**Table of band gaps for crystals that contain tin**

For 6 crystals that contain tin, I calculated the band gaps with rSCAN in VASP, and the results are in the table below. All structures had been relaxed beforehand with rVV10. Keep in mind that the mean atomic mass comes from the formula, not from the calculations.

| crystal | structure | band gap (eV) | mean atomic mass (u) |
|---|---|---|---|
| GeSn3O4 | Cm | 1.7 | 62 |
| ZnSnO2 | P2_1/m | 1.6 | 54 |
| GeSnSe2 | Pmc2_1 | 0.9 | 87 |
| SnBiSbS4 | R3m | 0.6 | 83 |
| SnBiSbTe4 | R3m | 0.4 | 137 |
| SnBiSbSe4 | R3m | 0.3 | 109 |

GeSn3O4 has the largest band gap in the table, at 1.7 eV, and SnBiSbSe4 the smallest, at 0.3 eV. Where the mean atomic mass is higher, the band gap tends to be smaller. GeSn3O4 and ZnSnO2 go the other way. The mean atomic mass is 62 u for GeSn3O4 and 54 u for ZnSnO2, so higher for GeSn3O4, but the band gap of GeSn3O4 is larger, 1.7 eV against 1.6 eV. There is no steady trend in the band gap down the group in SnBiSbS4 0.6 eV, SnBiSbSe4 0.3 eV, SnBiSbTe4 0.4 eV. Averaged over the 3 crystals that contain antimony, the band gap comes to 0.4 eV. For the rest it is 1.4 eV.